Fermi velocity and density of states near the Fermi level of crystals that contain niobium

Below are 9 crystals that contain niobium. The Fermi velocity and density of states near the Fermi level shown for them are r2SCAN results from GPAW. The atoms were not relaxed in these runs. That step had been done before, with PBE+D3(BJ). One column is different. The mean atomic mass comes from the formula, not from the calculations.

| crystal | mean Fermi velocity (×10⁵ m/s) | mean atomic mass (u) | DOS within 0.2 eV of the Fermi level (states/eV per atom) |
|---|---|---|---|
| NbS2 (CdI2 type) | 4.907 | 52.3 | 0.532 |
| NbS2 (R3m) | 2.441 | 52.3 | 0.847 |
| NbSeS (R3m) | 2.337 | 68.0 | 0.868 |
| NbSbCl (P3m1) | 4.533 | 83.4 | 0.497 |
| NbSe2 (CdI2 type) | 5.266 | 83.6 | 0.522 |
| NbSe2 (R3m) | 2.615 | 83.6 | 0.846 |
| NbTeS (R3m) | 2.268 | 84.2 | 0.927 |
| NbBiCl (P3m1) | 4.627 | 112.4 | 0.521 |
| NbTe2 (CdI2 type) | 4.866 | 116.0 | 0.605 |

The Fermi velocity and the density of states near the Fermi level tend to go opposite ways. A higher Fermi velocity usually comes with a lower density of states near the Fermi level. There can be exceptions. Compare NbS2 (CdI2 type) with NbSbCl. The Fermi velocity is 4.907 ×10⁵ m/s for NbS2 (CdI2 type) and 4.533 ×10⁵ m/s for NbSbCl. The density of states near the Fermi level is 0.532 states/eV per atom for NbS2 (CdI2 type) and 0.497 states/eV per atom for NbSbCl. So here the trend breaks, since the density of states near the Fermi level of NbS2 (CdI2 type) is higher. In the series NbS2 (CdI2 type) 0.532 states/eV per atom, NbSe2 (CdI2 type) 0.522 states/eV per atom, NbTe2 0.605 states/eV per atom, one element is swapped for the next one down its group. The density of states near the Fermi level does not change in a single direction.